We computed the maximum zone-centre phonon frequency without LO shift and refractive index of 16 crystals of space group P-42m with PBEsol in VASP. The values are listed below.

| crystal | max. phonon at Γ, no LO shift (cm⁻¹) | long-wavelength refractive index |
|---|---|---|
| HfGe3O8 | 818 | 2.3 |
| HfTi3O8 | 777 | 2.7 |
| ScAl2BN4 | 767 | 2.5 |
| AlGa2BN4 | 752 | 2.3 |
| ZrHf2TiO8 | 732 | 2.4 |
| ZrHf3O8 | 718 | 2.3 |
| ScAl2GaN4 | 699 | 2.4 |
| YAl2GaN4 | 694 | 2.5 |
| Al2GaInN4 | 667 | 2.4 |
| ScAl2InN4 | 663 | 2.5 |
| YAl2InN4 | 657 | 2.5 |
| YScAl2N4 | 648 | 2.5 |
| Li2VCuS4 | 499 | 2.1 |
| ZnGa2S4 | 344 | 2.5 |
| Mg4Te2SeS | 307 | 2.3 |
| Na2HgI4 | 165 | 1.9 |

In this table, the maximum zone-centre phonon frequency without LO shift and the refractive index show no clear relation to each other. At the two ends of the range in maximum zone-centre phonon frequency without LO shift are HfGe3O8, with 818 cm⁻¹, and Na2HgI4, with 165 cm⁻¹. For the 3 crystals that contain sulfur, the mean maximum zone-centre phonon frequency without LO shift comes to 383 cm⁻¹. The other crystals give a mean of 674 cm⁻¹.